**Ionisation energy and minimum direct gap for a set of films that contain lithium**

The following table contains calculated values of the ionisation energy and minimum direct gap for 6 films that contain lithium. The calculations were carried out in SIESTA with vdW-DF-cx. The crystal structures had been relaxed with PBEsol before these calculations.

| crystal | crystal structure | film | ionisation energy (eV) | minimum direct gap (eV) |
|---|---|---|---|---|
| Li2NbBiO6(11-20) | R-3 | 5.2 Å | 6.6 | 1.145 |
| BaLi4P2(110) | I4_1/amd | 6.6 Å | 2.9 | 1.174 |
| LiAgSe(100) | P2_1 | 12.3 Å | 5.0 | 1.509 |
| LiAlS2(11-20) | R3m | 7.5 Å | 6.0 | 2.744 |
| LiNbO3(11-20) | R3c | 7.7 Å | 7.1 | 2.809 |
| LiLa2TaO6(010) | P2_1/c | 5.8 Å | 5.1 | 3.685 |

In this set of crystals, the minimum direct gap shows no clear dependence on the ionisation energy. LiAgSe(100) and LiLa2TaO6(010) have nearly the same ionisation energy (5.0 eV and 5.1 eV), but clearly different values of the minimum direct gap (1.509 eV and 3.685 eV). In this set, the minimum direct gap is largest for LiLa2TaO6(010) and smallest for Li2NbBiO6(11-20), with values of 3.685 eV and 1.145 eV.